## Crystals of space group R-3m, band gaps

For 14 crystals of space group R-3m, we calculated the band gaps with HSEsol, using VASP 6.6.1. The results are collected in the following table. The crystal structures had been relaxed with r2SCAN before these calculations. Keep in mind that the mean atomic mass comes from the chemical formula, not from the calculations.

```
crystal      band gap (eV)  mean atomic mass (u)
Sr3Nb2O8               5.7                  44.4
MgCN2                  5.0                  16.1
Sc3Zn2AlO8             4.9                  30.0
MgNiO2                 4.7                  28.7
La4HfTi3O14            4.5                  50.1
B                      2.0                  10.8
GaCuS2                 1.4                  49.3
CuBiSe2                0.5                 107.6
Sb                     0.0                 121.8
Ga                     0.0                  69.7
MoB3                   0.0                  32.1
Bi2Se3                 0.0                 131.0
AgInTe2                0.0                 119.5
Cu6Sb3As               0.0                  82.1
```

The band gap and the mean atomic mass tend to move in opposite directions: where the band gap is larger, the mean atomic mass is usually lower. Sr3Nb2O8 and B go against this tendency. With a band gap of 5.7 eV, Sr3Nb2O8 is above B (2.0 eV), while the mean atomic mass of Sr3Nb2O8, 44.4 u, is higher than that of B, 10.8 u. Averaged over the 4 crystals that contain oxygen, the band gap is 5.0 eV. For the remaining crystals the mean is 0.9 eV.